**A table of ionisation energy, electron affinity and minimum direct gap for films with (010) faces**

For 9 films with (010) faces, the ionisation energy, electron affinity and minimum direct gap were computed with AM05. The program used was SIESTA 5.4.2. The table summarises the results. All structures had been relaxed beforehand, using PBEsol.

| crystal | crystal structure | film | ionisation energy (eV) | electron affinity (eV) | minimum direct gap (eV) |
|---|---|---|---|---|---|
| HfSnS4(010) | Pc | 18.9 Å | 5.857 | 5.380 | 0.497 |
| GaInS3(010) | Cc | 10.0 Å | 5.429 | 4.823 | 0.606 |
| CdHg2Te3(010) | Imm2 | 20.7 Å | 4.881 | 4.307 | 0.574 |
| TaNbO5(010) | Cm | 5.8 Å | 5.922 | 3.635 | 2.421 |
| SrCaCd4Sb4(010) | C2/m | 7.0 Å | 3.857 | 3.323 | 0.535 |
| SiSn(010) | Cm | 4.2 Å, H-capped | 4.795 | 2.906 | 1.889 |
| MgSiN2(010) | Pna2_1 | 12.9 Å | 5.315 | 2.163 | 3.391 |
| ZrO2(010) | Pnma | 5.1 Å | 5.570 | 2.012 | 3.733 |
| Ba2TaBiO6(010) | C2/m | 6.0 Å | 4.913 | 1.752 | 3.191 |

The minimum direct gap ranges from 0.497 eV for HfSnS4(010) to 3.733 eV for ZrO2(010). In most cases, a crystal whose minimum direct gap is larger has an electron affinity that is smaller. The tendency does not hold for every pair. Compare GaInS3(010) and SrCaCd4Sb4(010): GaInS3(010) has the larger minimum direct gap (0.606 eV against 0.535 eV), while its electron affinity is larger (4.823 eV against 3.323 eV). Averaged over the 3 crystals that contain oxygen, the minimum direct gap comes to 3.115 eV, compared with 1.249 eV for the others.